### Calculated work function and mean nearest-neighbour distance of films with (11-20) faces that contain bismuth

We calculated the work function and mean nearest-neighbour distance of 11 films with (11-20) faces that contain bismuth with r2SCAN, using the unnamed code, and list them in the following table.

```json
[
  {"crystal": "TiAlBi2O6(11-20)", "crystal structure": "R-3", "film": "8.3 Å", "work function (eV)": 4.184, "mean nearest-neighbour distance (Å)": 1.94},
  {"crystal": "Hf4BiAsP2(11-20)", "crystal structure": "P-6m2", "film": "9.3 Å", "work function (eV)": 4.016, "mean nearest-neighbour distance (Å)": 2.56},
  {"crystal": "NiBi(11-20)", "crystal structure": "NiAs type", "film": "6.2 Å", "work function (eV)": 4.412, "mean nearest-neighbour distance (Å)": 2.62},
  {"crystal": "CuBi(11-20)", "crystal structure": "NiAs type", "film": "11.1 Å", "work function (eV)": 4.319, "mean nearest-neighbour distance (Å)": 2.66},
  {"crystal": "Sc2BiP(11-20)", "crystal structure": "P6_3/mmc", "film": "7.6 Å", "work function (eV)": 4.111, "mean nearest-neighbour distance (Å)": 2.66},
  {"crystal": "Bi2As(11-20)", "crystal structure": "–", "film": "14 Å, As at the surface", "work function (eV)": 4.630, "mean nearest-neighbour distance (Å)": 2.71},
  {"crystal": "AgPtBi2(11-20)", "crystal structure": "P-3m1", "film": "8.9 Å", "work function (eV)": 4.364, "mean nearest-neighbour distance (Å)": 2.78},
  {"crystal": "InBiSbAs(11-20)", "crystal structure": "R3m", "film": "6.2 Å", "work function (eV)": 4.190, "mean nearest-neighbour distance (Å)": 2.81},
  {"crystal": "AgSnBi(11-20)", "crystal structure": "R-3m", "film": "9.0 Å", "work function (eV)": 4.473, "mean nearest-neighbour distance (Å)": 2.84},
  {"crystal": "SnBi2(11-20)", "crystal structure": "–", "film": "14 Å, Sn at the surface", "work function (eV)": 4.195, "mean nearest-neighbour distance (Å)": 3.01},
  {"crystal": "Bi(11-20)", "crystal structure": "–", "film": "14 Å, Bi at the surface", "work function (eV)": 4.117, "mean nearest-neighbour distance (Å)": 3.02}
]
```

Values of work function range from 4.016 eV for Hf4BiAsP2(11-20) to 4.630 eV for Bi2As(11-20). No clear trend connects work function with mean nearest-neighbour distance in this set. For TiAlBi2O6(11-20) and SnBi2(11-20), the work function is almost the same, 4.184 eV and 4.195 eV, whereas the mean nearest-neighbour distance is clearly different, 1.94 Å and 3.01 Å.